## Calculated volume per atom and density for crystals that contain magnesium

Using SevenNet with SevenNet-0, the volume per atom and density were calculated for 16 crystals that contain magnesium. The table below shows what came out. The mean atomic mass is given for reference. It follows from the formula and is not something the calculations produce.

| crystal | structure | mean atomic mass (u) | volume per atom (Å³) | density (g/cm³) |
|---|---|---|---|---|
| MgZnHgTe3 | Pm | 112.2 | 33.55 | 5.55 |
| BaMg2Sb2 | P-3m1 | 85.9 | 33.19 | 4.30 |
| MgZnGaAgS4 | I-4 | 49.4 | 21.90 | 3.75 |
| MgAl | P2/m | 25.6 | 19.74 | 2.16 |
| Mg2ZnCdS4 | R-3m | 44.3 | 18.26 | 4.03 |
| Mg5ZnS6 | C2/m | 31.6 | 17.62 | 2.98 |
| MgMn | CsCl type | 39.6 | 17.18 | 3.83 |
| Mg2Cd3O5 | I-4m2 | 46.6 | 14.98 | 5.16 |
| MgZnCo2F10 | C2 | 28.4 | 12.62 | 3.74 |
| La2MgTiO6 | P2_1/c | 44.6 | 12.52 | 5.92 |
| MgHfO3 | R3c | 50.2 | 11.64 | 7.15 |
| Mg2ZnNiF8 | P-1 | 27.1 | 11.60 | 3.87 |
| CaMgCrO4 | I4mm | 25.8 | 11.53 | 3.71 |
| MgTi2GeO6 | R3 | 28.9 | 11.31 | 4.24 |
| Mg3Sc2Al3InO12 | Cm | 26.2 | 11.25 | 3.87 |
| MgZn2O3 | P-3m1 | 33.8 | 10.00 | 5.62 |

The crystal with the highest density is MgHfO3 (7.15 g/cm³), and the one with the lowest density is MgAl (2.16 g/cm³). Comparing any two crystals in the table, the one with the higher mean atomic mass will usually have the higher density too. This is a general pattern rather than a rule without exceptions. We can see an exception when we compare MgZnGaAgS4 with MgTi2GeO6. MgZnGaAgS4 has the higher mean atomic mass (49.4 u against 28.9 u), and yet its density of 3.75 g/cm³ is lower than the 4.24 g/cm³ of MgTi2GeO6. The atoms of MgZnGaAgS4 each take up 21.90 Å³, compared with 11.31 Å³ for MgTi2GeO6. This is why MgZnGaAgS4 is the less dense crystal even though its atoms are heavier. Density equals the mean atomic mass divided by the volume per atom, and here the larger volume wins. We find another exception in BaMg2Sb2 and La2MgTiO6. Although the mean atomic mass is higher for BaMg2Sb2 (85.9 u) than for La2MgTiO6 (44.6 u), the density of BaMg2Sb2, 4.30 g/cm³, is lower than that of La2MgTiO6, which is 5.92 g/cm³. Let us look at the reason BaMg2Sb2 is less dense than La2MgTiO6. Its atoms are heavier on average, which on its own would raise the density. However, they also take up more room (33.19 Å³ against 12.52 Å³ per atom), and because density is mean atomic mass over volume per atom, the larger volume outweighs the extra mass. It is instructive to compare MgZnGaAgS4 with MgHfO3. Their mean atomic mass is almost the same (49.4 u and 50.2 u), yet the density is 3.75 g/cm³ for MgZnGaAgS4 and 7.15 g/cm³ for MgHfO3. The 7 crystals that contain oxygen have a mean density of 5.10 g/cm³, while the rest have a mean of 3.80 g/cm³.

We should add that whether every one of these crystals can be made is not something these calculations reveal. Some of them are only on paper.